### Results for crystals that contain calcium: electron mean free path at 300 K and volume per atom

Below, the electron mean free path at 300 K and volume per atom are listed for 6 crystals that contain calcium. These values were obtained from calculations with PBEsol in the unnamed code.

| crystal | electron mean free path at 300 K (nm) | volume per atom (Å³) |
|---|---|---|
| Ca3GeN (Pm-3m) | 3.5 | 21.51 |
| CaAl2Si2 (P-3m1) | 15.0 | 20.60 |
| CaPt6B2 (P6/mmm) | 18.6 | 16.07 |
| Ca3SnN (Pm-3m) | 4.3 | 22.71 |
| CaSi2 (CdI2 type) | 16.2 | 20.85 |
| CaPd2 (cubic Laves) | 7.8 | 18.34 |

The volume per atom ranges from 16.07 Å³ for CaPt6B2 to 22.71 Å³ for Ca3SnN. A tendency can be seen for the volume per atom to be smaller where the electron mean free path at 300 K is longer. An exception is seen with CaSi2 and CaPd2: CaSi2 has the longer electron mean free path at 300 K (16.2 nm against 7.8 nm), yet its volume per atom (20.85 Å³) is larger than that of CaPd2 (18.34 Å³).